# Computed bulk modulus, Young's modulus and formation energy of selected crystals of four elements

11 crystals of four elements are listed below with their bulk modulus, Young's modulus and formation energy. All values were calculated with PET-MAD-S 1.6 in UPET.

```
crystal	bulk modulus (GPa)	Young's modulus (GPa)	formation energy (eV/atom)
Ca4NbBiS8 (C2/m)	46.00	54	-1.51
Sc2AlInN4 (C2/m)	208.72	339	-1.39
TaNb5AsP5 (Cm)	166.40	242	-1.04
La3AgAu3Sn4 (Cm)	67.78	81	-0.76
ScInGeTe4 (Cmme)	41.16	56	-0.57
Mg6BiSbAs2 (Fmm2)	41.01	64	-0.55
Ca4Si6BC (R3)	77.44	93	-0.26
Nb2Ge2BiSb (P4mm)	109.48	191	-0.26
Cu2AuPdSn4 (Pmm2)	85.20	67	-0.12
In5Ag4AuSn2 (Cm)	51.57	38	0.00
Cu2Ag3AuSn2 (Pm)	92.27	55	0.07
```

Where the Young's modulus is higher, the bulk modulus is usually higher too. La3AgAu3Sn4 runs against this: its Young's modulus is higher than that of Cu2Ag3AuSn2 (81 GPa against 55 GPa), yet its bulk modulus is lower (67.78 GPa against 92.27 GPa).

Likewise, Mg6BiSbAs2 has a higher Young's modulus than In5Ag4AuSn2 (64 GPa, 38 GPa), and still its bulk modulus of 41.01 GPa is lower than the 51.57 GPa found for In5Ag4AuSn2. For Sc2AlInN4 the bulk modulus is 208.72 GPa, the highest bulk modulus listed. For Mg6BiSbAs2 it is 41.01 GPa, the lowest bulk modulus listed.